## A table of net spin moment per atom, volume per atom and band gap on the k-point mesh for crystals that contain oxygen

The table below collects the net spin moment per atom, volume per atom and band gap on the k-point mesh for 8 crystals that contain oxygen, computed with PBE+U in VASP. A gap below 0.1 eV counts as zero.

| crystal | structure | net moment per atom (μB) | volume per atom (Å³) | gap on the k-point mesh (eV) |
|---|---|---|---|---|
| CrCdB3O7 | Cmme | 0.00 | 9.02 | 2.58 |
| MgMnO2 | I4_1/amd | 0.00 | 10.48 | 2.18 |
| Cs2Rb4Fe2O5 | C2/m | 0.00 | 24.43 | 1.85 |
| CaCo3Ge4O12 | C2 | 0.45 | 12.09 | 1.85 |
| Fe2CoBi3O9 | C2/m | 0.00 | 12.56 | 1.30 |
| K2V6O13 | C2/m | 0.29 | 12.84 | 0.79 |
| CaMnSiO5 | C2/c | 0.38 | 11.33 | 0.77 |
| MnAsO2F2 | C2/c | 0.67 | 13.21 | 0.69 |

On the whole, band gap on the k-point mesh and net spin moment per atom pull in opposite directions, in the sense that crystals whose band gap on the k-point mesh is larger mostly have a smaller net spin moment per atom. Not every pair fits. With 1.85 eV, CaCo3Ge4O12 has a larger band gap on the k-point mesh than K2V6O13 (0.79 eV), and still its net spin moment per atom of 0.45 μB is larger than that of K2V6O13, 0.29 μB.